The table lists the density, mean nearest-neighbour distance and Fermi velocity of 9 crystals that contain aluminium. All values were calculated with PBEsol in VASP.

```
crystal                density (g/cm³)  mean nearest-neighbour distance (Å)  mean Fermi velocity (×10⁵ m/s)
AlAg3 (Fm-3m)                      9.0                                2.764                           13.39
MgAl2Ga (I-4m2)                    3.5                                2.909                           12.33
GaAlAs2 (R-3m)                     5.5                                2.634                            7.36
AlW (Imma)                        11.5                                2.658                            5.28
Al2PtRh (C2/m)                    10.3                                2.579                            5.20
AlCoPt (P3m1)                     11.9                                2.474                            3.20
AlFeMo (I4mm)                      7.7                                2.483                            2.93
AlCoRu (half-Heusler)              6.9                                2.447                            2.42
AlFe2Co (P4/mmm)                   7.2                                2.436                            2.42
```

The Fermi velocity and the mean nearest-neighbour distance tend to rise together. A higher Fermi velocity mostly goes with a larger mean nearest-neighbour distance. Compare AlAg3 and MgAl2Ga. AlAg3 has a higher Fermi velocity, 13.39 ×10⁵ m/s against 12.33 ×10⁵ m/s. Yet its mean nearest-neighbour distance is smaller, 2.764 Å against 2.909 Å. The mean Fermi velocity is 2.68 ×10⁵ m/s for the crystals that contain cobalt. There are 3 of them. The mean for all other crystals is 7.75 ×10⁵ m/s.